# Calculated band gap, density and lattice parameter a of crystals of space group P3m1 that contain sulfur

For 6 crystals of space group P3m1 that contain sulfur, the table gives the band gap, density and lattice parameter a as calculated with r2SCAN+SOC in the unnamed code. The mean atomic mass is not a result of the calculations but follows from the formula.

```
crystal,band gap (eV),density (g/cm³),mean atomic mass (u),a (Å)
Hg4SeS3,0.0,7.624,122.19,4.219
CdHgTeS,0.0,6.476,118.16,4.402
Cd4SeS3,1.2,4.948,78.10,4.205
ZnCd2S3,1.7,4.578,64.40,4.026
Zn4SeS3,2.1,4.453,54.58,3.854
Ca3SiS,1.1,2.104,36.08,4.632
```

As a tendency, crystals whose lattice parameter a is larger have a smaller band gap. A counterexample is Ca3SiS, whose lattice parameter a of 4.632 Å is larger than the 4.219 Å of Hg4SeS3, while its band gap, 1.1 eV, is larger than the 0.0 eV found for Hg4SeS3. The lattice parameter a of Ca3SiS, 4.632 Å, is the largest in the table, and that of Zn4SeS3, 3.854 Å, is the smallest. Nearly equal in lattice parameter a (4.219 Å and 4.205 Å), Hg4SeS3 and Cd4SeS3 differ clearly in band gap (0.0 eV and 1.2 eV). For the 3 crystals that contain selenium, the lattice parameter a averages 4.093 Å. The remaining crystals average 4.353 Å.